### Values of Fermi velocity and lattice parameter a for crystals of space group I4/mmm that contain germanium

The Fermi velocity and lattice parameter a shown here for 8 crystals of space group I4/mmm that contain germanium come from PBE calculations run in VASP. The mean atomic mass column comes straight from the chemical formula, not from the calculations.

<table>
<tr><th>crystal</th><th>mean Fermi velocity (×10⁵ m/s)</th><th>a (Å)</th><th>mean atomic mass (u)</th></tr>
<tr><td>W2Ge</td><td>4.0</td><td>3.267</td><td>147</td></tr>
<tr><td>WGe2</td><td>4.6</td><td>3.344</td><td>110</td></tr>
<tr><td>TaGe2</td><td>7.7</td><td>3.400</td><td>109</td></tr>
<tr><td>Ge2Sn</td><td>11.6</td><td>3.539</td><td>88</td></tr>
<tr><td>MoGe2</td><td>3.9</td><td>3.338</td><td>80</td></tr>
<tr><td>Zn3Ge</td><td>12.4</td><td>4.025</td><td>67</td></tr>
<tr><td>TiGe2</td><td>4.2</td><td>3.374</td><td>64</td></tr>
<tr><td>CaGe2</td><td>8.7</td><td>3.585</td><td>62</td></tr>
</table>

The Fermi velocity ranges from 3.9 ×10⁵ m/s for MoGe2 up to 12.4 ×10⁵ m/s for Zn3Ge. There is a general tendency here: the lattice parameter a is mostly larger where the Fermi velocity is higher. W2Ge doesn't follow this tendency: its Fermi velocity is higher than that of MoGe2 (4.0 ×10⁵ m/s against 3.9 ×10⁵ m/s), yet its lattice parameter a is smaller (3.267 Å against 3.338 Å).